Density of states near the Fermi level, defect formation energy and maximum shift of a host atom across hydrogen interstitials in crystals that contain tin

This table holds calculated values of the density of states near the Fermi level, defect formation energy and maximum shift of a host atom for 13 hydrogen interstitials in crystals that contain tin. The calculations were done in the unnamed code at the PBEsol level.

```
crystal,crystal structure,defect,DOS within 0.4 eV of the Fermi level (states/eV per atom),defect formation energy (eV),max. shift of a host atom (Å)
Ge3Sn,P3m1,"H interstitial, cell of 37 atoms",0.17,1.005,0.46
Si2Ge7Sn5,R3m,"H interstitial, cell of 43 atoms",0.17,1.002,1.96
Pt2Sn3,P6_3/mmc,"H interstitial, cell of 31 atoms",0.30,0.800,0.18
Cu3Sn,P6_3/mmc,"H interstitial, cell of 25 atoms",0.26,0.747,0.12
CuSn,NiAs type,"H interstitial, cell of 33 atoms",0.31,0.697,0.16
AuSn4,C2/c,"H interstitial, cell of 31 atoms",0.39,0.634,0.39
Ag4SnBi,F-43m,"H interstitial, cell of 25 atoms",0.31,0.402,0.25
GaCu6Sn,P-6m2,"H interstitial, cell of 25 atoms",0.28,0.398,0.05
SiSn,Ama2,"H interstitial, cell of 49 atoms",0.37,0.233,0.35
Ir3SnO8,P2/m,"H interstitial, cell of 25 atoms",0.36,-0.056,0.27
Sn4S5,I4/m,"H interstitial, cell of 37 atoms",0.36,-0.108,0.15
CuPd2Sn,Pmmm,"H interstitial, cell of 33 atoms",0.45,-0.129,0.02
La5Sn3,P6_3/mcm,"H interstitial, cell of 33 atoms",1.06,-1.079,0.02
```

Crystals with a higher defect formation energy mostly have a lower density of states near the Fermi level, although this is a tendency rather than a strict rule. An exception appears with the H interstitial in CuSn and the H interstitial in GaCu6Sn. The density of states near the Fermi level of the H interstitial in CuSn is higher (0.31 states/eV per atom, against 0.28 states/eV per atom for the H interstitial in GaCu6Sn), even though the H interstitial in CuSn has the higher defect formation energy (0.697 eV, against 0.398 eV). Likewise, the H interstitial in AuSn4 and the H interstitial in Ir3SnO8 do not follow the tendency. With 0.634 eV, the defect formation energy of the H interstitial in AuSn4 is higher than the -0.056 eV of the H interstitial in Ir3SnO8, but its density of states near the Fermi level of 0.39 states/eV per atom is higher than the 0.36 states/eV per atom found for the H interstitial in Ir3SnO8. All defects considered here are neutral. Their energies are given for atoms exchanged with the pure elements.